## Calculated volume per atom, formation energy and density of crystals that contain silicon

This table covers 13 crystals that contain silicon. Their volume per atom, formation energy and density were obtained from calculations with PET-OMat-S in UPET 0.3.1.

| crystal | volume per atom (Å³) | formation energy (eV/atom) | density (g/cm³) |
|---|---|---|---|
| Zr2HfTiSi4 (Pm) | 16.94 | −0.8516 | 6.387 |
| Zr2HfTi4TaSi8 (Cm) | 15.94 | −0.7675 | 6.236 |
| YNiSi3 (Cmmm) | 16.38 | −0.6903 | 4.700 |
| HfIrSi2 (Pmn2_1) | 15.30 | −0.6596 | 11.583 |
| Zr2PtWSi4 (Pm) | 16.56 | −0.5420 | 8.443 |
| ZrTaSi4 (F222) | 15.61 | −0.4932 | 6.816 |
| Ti2NbNiSi8 (Pmm2) | 14.18 | −0.3466 | 4.605 |
| NbV3Si3Ge (Pm) | 14.36 | −0.2730 | 5.822 |
| SiSn (Pmm2) | 27.83 | 0.1575 | 4.379 |
| TaNb3Si4C8 (I-4m2) | 12.47 | 0.1939 | 5.561 |
| Si3Ge2SnC2 (Pm) | 16.24 | 0.2141 | 4.757 |
| AlInSi (half-Heusler) | 22.81 | 0.2966 | 4.122 |
| VSi (zinc blende) | 21.30 | 0.9935 | 3.081 |

On the whole, the formation energy falls as the density rises, though the trend admits exceptions. One departure from the trend concerns HfIrSi2 and Zr2HfTiSi4. The density is 11.583 g/cm³ for HfIrSi2 and 6.387 g/cm³ for Zr2HfTiSi4, while the formation energy is −0.6596 eV/atom and −0.8516 eV/atom respectively, so the formation energy of HfIrSi2 is higher.